**Table of minimum direct gap, transverse speed of sound, mean nearest-neighbour distance and Poisson's ratio for crystals of three elements**

Below are minimum direct gap, transverse speed of sound, mean nearest-neighbour distance and Poisson's ratio of 9 crystals of three elements. We calculated them with the unnamed plane-wave code at the HSE06 level.

| crystal | minimum direct gap (eV) | transverse speed of sound (km/s) | mean nearest-neighbour distance (Å) | Poisson's ratio |
|---|---|---|---|---|
| Mg2Cd3Se5 (I-4m2) | 2.20 | 1.90 | 2.61 | 0.35 |
| Cd2SeO (P-4m2) | 0.87 | 1.67 | 2.38 | 0.39 |
| GaIn4N5 (R-3m) | 1.42 | 3.45 | 2.27 | 0.29 |
| LuSiO (R-3m) | 1.66 | 3.14 | 2.26 | 0.24 |
| ZrCdN2 (P3m1) | 2.41 | 3.07 | 2.19 | 0.34 |
| CaPbO3 (R-3) | 3.18 | 2.71 | 2.17 | 0.32 |
| ZnWN2 (P6_3/mmc) | 2.37 | 3.40 | 2.13 | 0.30 |
| YTaO4 (Cmc2_1) | 5.49 | 3.28 | 1.99 | 0.23 |
| HfTiO4 (I4_1md) | 4.23 | 3.94 | 1.96 | 0.29 |

The transverse speed of sound and the Poisson's ratio tend to move in opposite directions. HfTiO4 and YTaO4 go against this tendency. HfTiO4 has the higher transverse speed of sound (3.94 km/s against 3.28 km/s), but its Poisson's ratio is higher (0.29 against 0.23). ZnWN2 and LuSiO are another exception. ZnWN2 has the higher transverse speed of sound, with 3.40 km/s against 3.14 km/s. Yet its Poisson's ratio is higher, with 0.30 against 0.24.